## Computed Fermi velocity and density of states near the Fermi level for crystals that contain tin

Calculations with LDA in Elk 10.4.9 have now been completed for 9 crystals that contain tin, and the table presents the resulting Fermi velocity and density of states near the Fermi level. Structural relaxation had been carried out in advance with PBE, and the resulting geometries were used as given. The mean atomic mass is given by the composition and is therefore independent of the calculations reported here.

| crystal | structure | mean Fermi velocity (×10⁵ m/s) | mean atomic mass (u) | DOS within 0.2 eV of the Fermi level (states/eV per atom) |
|---|---|---|---|---|
| SiSn | CsCl type | 13.36 | 73.40 | 0.564 |
| SiSn | rock salt | 12.91 | 73.40 | 0.545 |
| GeSn | I-4m2 | 11.83 | 95.67 | 0.461 |
| GeSn | NiAs type | 9.68 | 95.67 | 0.526 |
| AgSn | Pmmn | 9.15 | 113.29 | 0.399 |
| NiCuAgSn | F-43m | 7.95 | 87.20 | 0.418 |
| SiSn | R-3m | 4.44 | 73.40 | 0.233 |
| SiSn | P-3m1 | 4.37 | 73.40 | 0.307 |
| Pt3Sn | Cu3Au type | 2.99 | 175.99 | 0.299 |

Of the crystals in the table, SiSn (CsCl type) has the highest density of states near the Fermi level, at 0.564 states/eV per atom, and SiSn (R-3m) the lowest, at 0.233 states/eV per atom. In general, the higher the Fermi velocity, the higher the density of states near the Fermi level, with some exceptions. This does not hold for GeSn (I-4m2) and GeSn (NiAs type). The Fermi velocity is 11.83 ×10⁵ m/s for GeSn (I-4m2) and 9.68 ×10⁵ m/s for GeSn (NiAs type), while the density of states near the Fermi level is 0.461 states/eV per atom and 0.526 states/eV per atom, so the density of states near the Fermi level of GeSn (I-4m2) is lower.